# Effective electron mass and minimum direct gap of crystals of four elements

The values in this table are effective electron mass and minimum direct gap for 7 crystals of four elements, calculated in VASP at the PBE+U level. All structures used here come from an earlier relaxation with PBEsol. Keep in mind that the average atomic mass is simply worked out from the formula and involves no calculation of the crystal.

| crystal | structure | electron mass (mₑ) | mean atomic mass (u) | minimum direct gap (eV) |
|---|---|---|---|---|
| MgPbSeS | P3m1 | 0.43 | 85.63 | 1.798 |
| KYSi2O6 | I-42m | 0.48 | 28.02 | 3.636 |
| K2TaVO6 | Amm2 | 0.77 | 40.61 | 2.509 |
| Ca3Ti2SnO9 | Cmmm | 1.25 | 31.91 | 3.287 |
| NaScZn4N4 | P2/m | 0.18 | 38.55 | 1.392 |
| GaInCu2O4 | P-3m1 | 0.37 | 46.95 | 1.753 |
| LiMgHBr2 | P2/m | 0.53 | 38.41 | 4.151 |

In most cases, a crystal whose effective electron mass is larger also has a minimum direct gap that is larger. The trend does not hold everywhere. K2TaVO6 has a larger effective electron mass than KYSi2O6 (0.77 mₑ vs. 0.48 mₑ), and still its minimum direct gap (2.509 eV) is smaller than that of KYSi2O6 (3.636 eV). Ca3Ti2SnO9 and LiMgHBr2 are another exception: Ca3Ti2SnO9 has the larger effective electron mass of the two (1.25 mₑ against 0.53 mₑ), yet its minimum direct gap is smaller, at 3.287 eV compared with 4.151 eV for LiMgHBr2. LiMgHBr2 has the largest minimum direct gap, at 4.151 eV, while NaScZn4N4 has the smallest, at 1.392 eV.